**Distance to the site's neighbours and change in volume per atom of point defects in crystals that contain nitrogen**

I ran SevenNet-0+D3(BJ) calculations in SevenNet on 16 point defects in crystals that contain nitrogen to get their distance to the site's neighbours and change in volume per atom. The table gives the results.

| crystal | crystal structure | defect | mean distance to neighbours (Å) | change in volume (%) |
|---|---|---|---|---|
| Si2GeN4 | Cc | 6.25% C | 1.80 | 1.0 |
| Ge3N4 | P6_3/m | V-doped, cell of 28 atoms | 1.85 | 0.4 |
| Si3N4 | I-43d | Ge-doped, cell of 28 atoms | 1.85 | 1.5 |
| AlGaIn2N4 | I-4 | Ge-doped, cell of 32 atoms | 1.90 | −0.3 |
| AlN | wurtzite | 5.56% C, −0.5% biaxial strain in the (0001) plane | 1.92 | 0.5 |
| GaAlN2 | P3m1 | C-doped, cell of 48 atoms | 1.93 | 0.7 |
| GaAl3N4 | Pm | C-doped, cell of 32 atoms | 1.93 | 1.0 |
| GaN | zinc blende | C-doped, cell of 32 atoms | 1.95 | 0.4 |
| AlGa2N3 | P3m1 | 16.7% C | 1.98 | 1.2 |
| Al5GaN6 | P31m | 6.67% Zn | 2.01 | 1.2 |
| ScAlGaN3 | P3m1 | Ti-doped, cell of 24 atoms | 2.13 | −2.2 |
| ScAl2In2N5 | R3m | 25% Cd | 2.19 | 4.7 |
| YSc5In2N8 | R3m | C-doped, cell of 48 atoms | 2.28 | 0.7 |
| YScInN3 | P3m1 | Zr-doped, cell of 24 atoms | 2.30 | −1.7 |
| Al2PN | Cm | Ge-doped, −2.25% biaxial strain in the (10-10) plane, cell of 32 atoms | 2.34 | 0.2 |
| YSc2GaN4 | Pmmm | Si-doped, cell of 32 atoms | 2.47 | 2.9 |

There is no clear tendency linking the change in volume per atom to the distance to the site's neighbours among these crystals. The largest change in volume per atom here belongs to ScAl2In2N5 with 25% Cd, at 4.7 %. At the other end is Ti-doped ScAlGaN3, with −2.2 %.